## Results for crystals that contain aluminium: density, formation energy and shear modulus

The following values of density, formation energy and shear modulus were obtained from r2SCAN calculations in VASP 6.6.1 for 10 crystals that contain aluminium.

| crystal | structure | density (g/cm³) | formation energy (eV/atom) | shear modulus (GPa) |
|---|---|---|---|---|
| Al2In2SbAs3 | Pm | 4.8 | -0.42 | 33 |
| AlInB2N4 | P-4m2 | 5.0 | -0.62 | 144 |
| Al2PN | R3m | 2.7 | -0.83 | 68 |
| AlInBiP | P3m1 | 5.5 | -0.20 | 28 |
| AlIn3N4 | P3m1 | 6.2 | -0.42 | 65 |
| Al3SbP2 | P3m1 | 3.2 | -0.50 | 43 |
| AlGa5As6 | P3m1 | 5.0 | -0.49 | 47 |
| AlPt | P2_13 | 12.7 | -1.12 | 84 |
| Al3Cu | C2/m | 4.1 | -0.05 | 46 |
| Al3Pt5 | Cmmm | 15.1 | -0.96 | 82 |

As a general tendency, the formation energy is lower where the shear modulus is higher. One exception concerns AlIn3N4 and Al3SbP2. The shear modulus is higher for AlIn3N4 (65 GPa) than for Al3SbP2 (43 GPa), while the formation energy of AlIn3N4, at -0.42 eV/atom, is higher than that of Al3SbP2, at -0.50 eV/atom. The tendency is also not followed by AlInB2N4 relative to Al3Pt5. At 144 GPa, the shear modulus of AlInB2N4 is higher than that of Al3Pt5 (82 GPa), whereas the formation energy of AlInB2N4, at -0.62 eV/atom, is higher than that of Al3Pt5, at -0.96 eV/atom. The shear modulus ranges from 28 GPa for AlInBiP to 144 GPa for AlInB2N4.